Table of crystals that contain sulfur with their effective electron mass, mean nearest-neighbour distance, maximum zone-centre phonon frequency without LO shift and minimum optical phonon frequency

The table lists the effective electron mass, mean nearest-neighbour distance, maximum zone-centre phonon frequency without LO shift and minimum optical phonon frequency of 12 crystals that contain sulfur, calculated with r2SCAN in the unnamed code.

```
crystal             electron mass (mₑ)  mean nearest-neighbour distance (Å)  max. phonon at Γ, no LO shift (cm⁻¹)  min. optical phonon at Γ (cm⁻¹)
Cd2Hg2SeS3 (P3m1)                 0.05                                2.569                                 287.1                             20.6
Zn2Cd2SeS3 (P3m1)                 0.16                                2.421                                 329.2                             33.9
In2Se2S (Imm2)                    0.17                                2.494                                 344.9                             55.6
AlInCu2SeS3 (P1)                  0.17                                2.322                                 421.6                             68.8
ZnS (wurtzite)                    0.20                                2.334                                 339.4                             71.9
CaHgSO (P6_3mc)                   0.22                                2.306                                 527.6                             10.2
NaCdAgSiS4 (I-4)                  0.26                                2.313                                 517.0                             42.3
Sr2Cu2SeSF2 (P4mm)                0.32                                2.444                                 316.8                             55.9
Al4CdAs4S (R3m)                   0.34                                2.433                                 456.7                             41.7
Li2PdS2 (Immm)                    0.42                                2.374                                 466.0                             87.8
Be2GaCuS4 (I-42m)                 0.51                                2.170                                 557.5                            125.8
LiAlS2 (P6_3/mmc)                 0.51                                2.296                                 670.3                           -154.8
```

- The mean effective electron mass is 0.17 mₑ among the 5 crystals that contain selenium, compared with 0.35 mₑ among the others.
- Crystals with a higher maximum zone-centre phonon frequency without LO shift mostly have a larger effective electron mass as well.
- AlInCu2SeS3 runs against this tendency: its maximum zone-centre phonon frequency without LO shift is higher than that of Sr2Cu2SeSF2 (421.6 cm⁻¹ against 316.8 cm⁻¹), yet its effective electron mass is smaller (0.17 mₑ against 0.32 mₑ).
- Another exception comes from CaHgSO and Al4CdAs4S. The maximum zone-centre phonon frequency without LO shift of CaHgSO is higher (527.6 cm⁻¹ versus 456.7 cm⁻¹), yet CaHgSO has a smaller effective electron mass than Al4CdAs4S, with 0.22 mₑ compared with 0.34 mₑ.

A negative value among the phonon frequencies signals an imaginary frequency. It follows that this form of the structure is not stable.